We calculated mean nearest-neighbour distances for 10 crystals that contain cobalt. The method was PBEsol and the program was the unnamed code. The results are collected in the table below. The mean atomic mass is not a calculated result. It follows directly from the formula of each crystal.

```
crystal             mean nearest-neighbour distance (Å)  mean atomic mass (u)
Co2Ni5Pt (P4/mmm)                                2.4615                  75.8
Fe5Co2Ni2Pt (P4mm)                               2.4617                  71.0
ZrTiCo2As2 (P-4m2)                               2.4391                  67.8
MgCo6Ge6 (P6/mmm)                                2.4174                  62.6
MnCo3 (P4/mmm)                                   2.4203                  57.9
Co6AsP (C2)                                      2.2300                  57.4
Co3Pd2PtO6 (C2/m)                                1.9093                  56.7
Fe5Co (P-62m)                                    2.3795                  56.4
Co8Si3Ge (Pm)                                    2.2934                  52.4
Mg2CdCo3O6 (R3)                                  1.9652                  36.2
```

- The largest mean nearest-neighbour distance in this set belongs to Fe5Co2Ni2Pt, and the smallest mean nearest-neighbour distance belongs to Co3Pd2PtO6. Their values are 2.4617 Å and 1.9093 Å.
- Most crystals with a higher mean atomic mass also have a larger mean nearest-neighbour distance. This is a tendency, not a strict rule.
- Not every pair fits. Compare Co6AsP (mean atomic mass 57.4 u, mean nearest-neighbour distance 2.2300 Å) with Fe5Co (mean atomic mass 56.4 u, mean nearest-neighbour distance 2.3795 Å). The mean atomic mass is higher for Co6AsP, and yet the mean nearest-neighbour distance is smaller.
- Co3Pd2PtO6 and Co8Si3Ge also go against the tendency. With 56.7 u, the mean atomic mass of Co3Pd2PtO6 is higher than the 52.4 u of Co8Si3Ge. Its mean nearest-neighbour distance, however, is smaller, at 1.9093 Å compared with 2.2934 Å.